### Volume per atom and density for a set of crystals of space group P6/mmm

Listed are 9 crystals of space group P6/mmm together with their volume per atom and density. The numbers come from calculations with PBEsol+D3(BJ)+ATM, run in GPAW. The mean atomic mass column is derived from the formula and is not a computed property.

```
crystal  volume per atom (Å³)  mean atomic mass (u)  density (g/cm³)
CrB2                     7.37                    25              5.5
TiB2                     8.22                    23              4.7
WB2                      8.50                    68             13.4
NbB2                     8.91                    38              7.1
MgB2                     9.28                    15              2.7
HfB2                     9.60                    67             11.5
Fe2Ge                   12.04                    61              8.5
Ti                      15.74                    48              5.0
Hf                      20.83                   178             14.2
```

Of all entries, Hf has the highest density (14.2 g/cm³) and MgB2 has the lowest density (2.7 g/cm³). As a rough rule in this set, the higher the density, the higher the mean atomic mass, with some pairs breaking the pattern. CrB2 runs against this trend. Its density is higher than that of Ti (5.5 g/cm³ against 5.0 g/cm³), yet its mean atomic mass is lower (25 u against 48 u). Although the atoms of Ti are heavier than those of CrB2, each takes more room (15.74 Å³ against 7.37 Å³). As density is mean atomic mass divided by volume per atom, this makes Ti the less dense one.